For 19 point defects in crystals that contain phosphorus, the substitution energy and density of states near the Fermi level listed in the table are results of calculations carried out with VASP 6.6.1 at the PBE level.

```
crystal     crystal structure                      defect  substitution energy (eV)  DOS within 0.4 eV of the Fermi level (states/eV per atom)
In2SbP                    R3m   S-doped, cell of 28 atoms                     -0.24                                                        0.1
Li2AuP               P6_3/mmc  Cd-doped, cell of 32 atoms                      2.08                                                        0.1
Mg2SnPCl3              P4/mmm  Sb-doped, cell of 28 atoms                      1.15                                                        0.2
Ga4In2Sb5P                 Pm  Mg-doped, cell of 24 atoms                      0.01                                                        0.2
AlGaPN                    R3m  Si-doped, cell of 28 atoms                      2.14                                                        0.2
AlInSbP                  P3m1  Pb-doped, cell of 36 atoms                      1.13                                                        0.2
CdSnP2                    R3m  Sb-doped, cell of 28 atoms                      0.87                                                        0.2
Zn2CdSb2P4              P-42m  Ga-doped, cell of 36 atoms                      0.04                                                        0.2
SnP                     P-3m1  Bi-doped, cell of 36 atoms                      0.56                                                        0.2
In2PTe                   R-3m  Se-doped, cell of 28 atoms                     -0.87                                                        0.3
La2PN                    R-3m  Pr-doped, cell of 28 atoms                     -0.22                                                        0.3
Sc2PBr3                P4/mmm  Te-doped, cell of 24 atoms                     -1.17                                                        0.3
Ir2P             antifluorite   C-doped, cell of 24 atoms                      4.09                                                        0.4
TaWMoP3                  P3m1  Zr-doped, cell of 24 atoms                     -0.70                                                        0.4
TiWPC                   P-6m2   O-doped, cell of 32 atoms                     -1.53                                                        0.4
BaPtP                   P2_13   S-doped, cell of 24 atoms                      0.07                                                        0.4
GaInP2                   C2/m  Se-doped, cell of 36 atoms                     -1.00                                                        0.4
Mo4BP2C                 P-3m1  Cl-doped, cell of 32 atoms                      0.96                                                        0.6
Mn3Ni3AsP2                P-6  Cu-doped, cell of 27 atoms                      1.14                                                        0.7
```

Of the crystals in the table, C-doped Ir2P has the highest substitution energy, at 4.09 eV, while O-doped TiWPC has the lowest, at -1.53 eV. Within this table, the substitution energy and the density of states near the Fermi level show no clear relation to each other. The comparison of Sb-doped Mg2SnPCl3 and Cu-doped Mn3Ni3AsP2 is instructive: their substitution energies, 1.15 eV and 1.14 eV, nearly coincide, yet their densities of states near the Fermi level of 0.2 states/eV per atom and 0.7 states/eV per atom are clearly apart. The defects are neutral, and their energies refer to atoms exchanged with the pure elements.